Here you find 20 films that contain silicon with their density of states near the Fermi level and work function, each calculated with r2SCAN in the unnamed plane-wave code. A separate PBE relaxation fixed the crystal structures before this step.

\begin{tabular}{lrrrr}
\hline
crystal & crystal structure & film & DOS within 0.2 eV of the Fermi level (states/eV per atom) & work function (eV) \\
\hline
Ni2RuSi6(001) & Immm & 17.5 Å & 0.37 & 5.1 \\
W2MoSi4Ge2(010) & Imm2 & 19.6 Å & 0.38 & 4.9 \\
Si3GeSn2C4(11-20) & P3m1 & 5.2 Å & 0.27 & 4.8 \\
Ni3PdSi4(010) & P2\_1/m & 8.5 Å & 0.36 & 4.8 \\
Co2NiSi6(100) & I4/mmm & 3.8 Å & 0.44 & 4.8 \\
CoPtSi4(11-20) & R-3m & 3.9 Å & 0.39 & 4.8 \\
NiPdSi(10-10) & P-62m & 15.9 Å & 0.29 & 4.7 \\
Si4Ge2SnC3(11-20) & R3m & 7.0 Å & 0.18 & 4.7 \\
MoSiGe(100) & Pmn2\_1 & 6.8 Å & 0.33 & 4.6 \\
TiReSi(10-10) & P-62m & 13.8 Å & 0.54 & 4.6 \\
CoNi2Si6(100) & I4/mmm & 3.8 Å & 0.48 & 4.5 \\
Ta3SiGe5(001) & C2 & 20.3 Å & 0.44 & 4.5 \\
Mn2SiGe(001) & P2\_1 & 4.6 Å & 0.52 & 4.3 \\
K2SiPbTe4(010) & C2/m & 10.5 Å & 0.34 & 4.1 \\
TaW2MoSi8(100) & – & 9 Å, Ta at the surface & 0.46 & 4.1 \\
TiCoSi(10-10) & P-62m & 15.6 Å & 0.84 & 4.0 \\
Zr3RuW2Si3(010) & Amm2 & 18.3 Å & 0.61 & 3.9 \\
CaSi2(11-20) & R-3m & 3.9 Å & 0.46 & 3.7 \\
HfTiSi2(110) & P2\_1/m & 9.0 Å & 0.66 & 3.3 \\
HfSi(100) & Pnma & 3.4 Å & 0.73 & 3.1 \\
\hline
\end{tabular}

TiCoSi(10-10) has the highest density of states near the Fermi level in the table, 0.84 states/eV per atom, and Si4Ge2SnC3(11-20) has the lowest, 0.18 states/eV per atom. You can see a tendency for the density of states near the Fermi level to be lower where the work function is larger. Ni2RuSi6(001) and Si4Ge2SnC3(11-20) go against the tendency. The work function of Ni2RuSi6(001) is larger (5.1 eV, compared with 4.7 eV), and still its density of states near the Fermi level is higher: 0.37 states/eV per atom compared with 0.18 states/eV per atom. You find a further exception in Co2NiSi6(100) and K2SiPbTe4(010). Although Co2NiSi6(100) has the larger work function, 4.8 eV compared with 4.1 eV for K2SiPbTe4(010), its density of states near the Fermi level of 0.44 states/eV per atom is higher than the 0.34 states/eV per atom of K2SiPbTe4(010). Split the table into the 3 crystals that contain titanium and the rest. The mean density of states near the Fermi level is 0.68 states/eV per atom in the first group and 0.41 states/eV per atom in the second.